We calculated the Fermi velocity and degree of spin polarisation near the Fermi level for 14 crystals of two elements and collected the results in the table below. The method was PBEsol, and the program was FLEUR. The structures used here came from an earlier relaxation with PBE.

```
crystal     structure  mean Fermi velocity (×10⁵ m/s)  degree of spin polarisation (%)
AlCo3      Cu3Au type                            1.53                            83.88
Ni3Pt            P2/m                            2.65                            56.55
CrTe        NiAs type                            2.89                            45.61
CoRu             Cmme                            3.02                            30.24
CoRu             C2/m                            3.09                             8.59
RuMo        CsCl type                            3.14                             9.65
MnP         NiAs type                            3.17                            20.00
TiCo        CsCl type                            3.25                            31.68
MnNi           P4/mmm                            3.37                            59.73
BeCo        CsCl type                            3.50                            54.72
Al2Mo    antifluorite                            3.58                             9.32
FeCo             Imma                            3.66                            56.91
CoPd            P-3m1                            3.72                            57.73
MnPd           P4/mmm                            5.93                            36.56
```

The highest degree of spin polarisation near the Fermi level in the table belonged to AlCo3, with 83.88 %, and the lowest to CoRu (C2/m), with 8.59 %. Sorting the crystals by Fermi velocity did not put the degree of spin polarisation near the Fermi level in any clear order. Averaged over the 3 crystals that contain ruthenium, the degree of spin polarisation near the Fermi level was 16.16 %. Averaged over the others, it was 46.61 %.